The table below lists the work function, mean nearest-neighbour distance and density of states near the Fermi level of 13 films with (010) faces. All values were calculated with PBEsol in the unnamed plane-wave code.

| crystal | crystal structure | film | work function (eV) | mean nearest-neighbour distance (Å) | DOS within 0.2 eV of the Fermi level (states/eV per atom) |
|---|---|---|---|---|---|
| CoNiRu(010) | P2_1/m | 6.4 Å | 4.629 | 2.4047 | 1.529 |
| RuWO4(010) | Cmmm | 3.4 Å | 5.798 | 1.9317 | 1.056 |
| HfCoNiSi2(010) | C2/m | 5.5 Å | 4.689 | 2.3035 | 0.917 |
| Ni3Ag2Sn2(010) | Cm | 4.0 Å | 4.488 | 2.4455 | 0.904 |
| TiSiGe(010) | Fdd2 | 4.3 Å | 4.240 | 2.4765 | 0.771 |
| TaNbAsP(010) | Imm2 | 8.5 Å | 4.682 | 2.5082 | 0.707 |
| TiWO4(010) | Cmmm | 13.7 Å | 4.771 | 1.9409 | 0.622 |
| LiCo2CuSi4(010) | – | 11 Å, Li at the surface | 2.531 | 2.3091 | 0.408 |
| Al3Cu2(010) | C2/m | 13.1 Å | 4.140 | 2.5162 | 0.343 |
| Ge7C(010) | Cm | 5.7 Å | 4.811 | 2.2238 | 0.291 |
| Pd5PtSi3(010) | Amm2 | 16.7 Å | 4.789 | 2.4165 | 0.221 |
| Sr2LiGe3(010) | Pnnm | 17.6 Å | 2.520 | 2.7779 | 0.210 |
| Si4C(010) | C2/m | 7.0 Å | 4.643 | 1.9814 | 0.160 |

In most pairs of crystals, the one with the larger work function has the smaller mean nearest-neighbour distance. TaNbAsP(010) and LiCo2CuSi4(010) go against this tendency: TaNbAsP(010) has the larger work function (4.682 eV against 2.531 eV), yet its mean nearest-neighbour distance is larger, 2.5082 Å against 2.3091 Å. The tendency is broken by Pd5PtSi3(010) and Si4C(010) as well. Here the larger work function belongs to Pd5PtSi3(010), 4.789 eV as opposed to 4.643 eV, whereas the mean nearest-neighbour distance is larger for Pd5PtSi3(010) (2.4165 Å) than for Si4C(010) (1.9814 Å). Of all crystals in the table, Sr2LiGe3(010) has the largest mean nearest-neighbour distance, at 2.7779 Å, and RuWO4(010) the smallest, at 1.9317 Å. With a work function of 2.531 eV for LiCo2CuSi4(010) and 2.520 eV for Sr2LiGe3(010), the two crystals are almost alike in this respect, yet their mean nearest-neighbour distance differs markedly, 2.3091 Å compared with 2.7779 Å.